**Crystals that contain iron compared by mean nearest-neighbour distance and density**

The following table brings together 8 crystals that contain iron, with mean nearest-neighbour distance and density for each, as calculated with PET-OMat-S in the program UPET 0.3.1.

| crystal | structure | mean nearest-neighbour distance (Å) | density (g/cm³) |
|---|---|---|---|
| Fe2Co4SiPb | R-3m | 2.386 | 9.53 |
| FeCo3 | Pmm2 | 2.466 | 9.01 |
| FeCo4Ni3 | P-4m2 | 2.467 | 8.89 |
| Ga2Fe3Ag3 | Pmmm | 2.645 | 8.75 |
| Mn3Fe2Co3 | Pmmm | 2.473 | 8.62 |
| FeNi | P4/nmm | 2.477 | 8.49 |
| TiInFeCo | F-43m | 2.626 | 8.27 |
| BaAl9Fe2 | P6/mmm | 2.543 | 3.70 |

The largest mean nearest-neighbour distance in the table belongs to Ga2Fe3Ag3, at 2.645 Å, while Fe2Co4SiPb sits at the other end with 2.386 Å. As a rule, crystals with a larger mean nearest-neighbour distance here have a lower density, though the pattern is not without exceptions. The comparison between Ga2Fe3Ag3 and FeNi breaks the pattern. The mean nearest-neighbour distance is 2.645 Å for Ga2Fe3Ag3 and 2.477 Å for FeNi, but the density of Ga2Fe3Ag3, 8.75 g/cm³, is higher than the 8.49 g/cm³ found for FeNi.